Using the unnamed code with PBEsol, we computed the electron affinity and surface energy of 19 films that contain fluorine. The table gives the values.

```
crystal          crystal structure    film  electron affinity (eV)  surface energy (J/m²)
CaF2(311)                 fluorite  21.2 Å                    1.42                   0.99
La2SeNF(110)                  C2/m  15.1 Å                    2.30                   0.88
GaInF6(11-20)                  R-3  10.3 Å                    6.48                   0.69
MgF2(110)                   rutile  16.4 Å                    2.92                   0.67
CdF2(110)                 fluorite   9.5 Å                    4.52                   0.59
SrF2(110)                 fluorite   8.2 Å                    0.93                   0.57
K2NaAlF6(110)                Fm-3m   8.6 Å                    2.03                   0.51
MgFeF4(100)                   Cmmm   6.7 Å                    5.38                   0.48
RbSrCO3F(11-20)              P-6m2  13.2 Å                    1.62                   0.45
KSrCO3F(11-20)               P-6m2  10.5 Å                    1.75                   0.45
KF(110)                  rock salt  20.6 Å                    0.81                   0.42
CaZnBiF(100)                P4/nmm   4.2 Å                    2.90                   0.40
SrGeF6(001)                  Fm-3m  12.6 Å                    2.96                   0.29
BaNiF6(11-20)                 R-3m   7.3 Å                    7.02                   0.21
LiAgF4(001)                 P2_1/c   8.1 Å                    7.64                   0.19
K2SiF6(110)                  Fm-3m   8.6 Å                    1.44                   0.19
Cs2SiF6(110)                 Fm-3m   9.4 Å                    1.32                   0.16
RbSbF6(11-20)                  R-3   7.7 Å                    4.42                   0.07
Cs2NF(100)                    Imm2   7.4 Å                    3.43                  -0.12
```

We found no clear connection between the electron affinity and the surface energy of these crystals. We split the table into the 4 crystals that contain potassium and the rest. Their mean electron affinities were 1.51 eV and 3.68 eV. Of the crystals in the table, LiAgF4(001) had the largest electron affinity (7.64 eV) and KF(110) the smallest electron affinity (0.81 eV). A similar electron affinity did not mean a similar surface energy: CaF2(311) had 1.42 eV and 0.99 J/m², K2SiF6(110) had 1.44 eV and 0.19 J/m².